# Density, mean nearest-neighbour distance and formation energy in a set of crystals that contain zirconium

All 13 crystals that contain zirconium in the table were run with MACE-MPA-0 in MACE 0.3.16, and the columns give density, mean nearest-neighbour distance and formation energy.

```
crystal	density (g/cm³)	mean nearest-neighbour distance (Å)	formation energy (eV/atom)
ZrSiGe2O8 (Cmmm)	5.4	1.88	-2.36
ZrTiO4 (Pmn2_1)	2.9	1.91	-3.30
ZrTiO4 (P2_1/m)	4.9	1.97	-3.29
ZrNb2V2N5 (Imm2)	7.1	2.11	-1.10
Sr2ZrTiO6 (P4mm)	5.0	2.12	-3.31
ZrHf2Nb2N5 (Imm2)	10.1	2.22	-1.49
Zr2TaC3 (P-3m1)	8.9	2.29	-0.84
ZrHf2SiS8 (Cm)	4.3	2.37	-1.12
Zr4O (Pm-3m)	6.7	2.47	-1.13
Zr3CoPd2Ge3 (Amm2)	8.4	2.59	-0.81
ZrFe2 (cubic Laves)	7.6	2.64	-0.29
ZrTiSi2 (Pmmm)	4.9	2.68	-0.53
ZrAu (P4/nmm)	12.1	2.88	-0.51
```

Mostly, the crystals with a larger mean nearest-neighbour distance also show a higher formation energy. An exception shows up with Sr2ZrTiO6, whose mean nearest-neighbour distance of 2.12 Å is larger than that of ZrSiGe2O8 (1.88 Å). Its formation energy, −3.31 eV/atom, is nonetheless lower than the −2.36 eV/atom of ZrSiGe2O8. ZrHf2Nb2N5 and ZrNb2V2N5 break the pattern as well. The mean nearest-neighbour distance of ZrHf2Nb2N5 is larger, at 2.22 Å compared with 2.11 Å, but its formation energy (−1.49 eV/atom) is lower than that of ZrNb2V2N5 (−1.10 eV/atom). Keep in mind that some of these crystals exist only on paper, and calculations of this kind cannot tell whether each one can be made.